Here we compare 15 crystals that contain sodium. For each one the table gives the band gap and density. The values come from r2SCAN calculations in VASP 6.6.1.

```
crystal                     band gap (eV)  density (g/cm³)
Na2Ta4O11 (R-3c)                    3.977              7.7
Cs2NaInCl6 (Fm-3m)                  3.752              3.5
K3NaH4 (Pmmm)                       3.341              1.5
NaTi2BiO6 (R3)                      3.027              6.0
NaGaTe2 (I-42d)                     1.965              4.3
Na5LiSb2 (P4/mmm)                   1.045              3.0
NaTlS2 (R-3m)                       1.038              5.5
Ba2Na2CS (P-6m2)                    0.540              4.0
Na2AuSn (F-43m)                     0.000              7.1
NaGa4 (I4/mmm)                      0.000              5.1
NaGe5 (P-42_1m)                     0.000              5.2
NaGa2 (I4/mmm)                      0.000              4.6
NaHgCl3 (cubic perovskite)          0.000              3.8
NaCaO2 (P4/mmm)                     0.000              2.9
NaPt2 (cubic Laves)                 0.000             13.0
```

In this table the band gap and the density show no clear relation. NaPt2 has the highest density in the table, at 13.0 g/cm³. K3NaH4 has the lowest, at 1.5 g/cm³.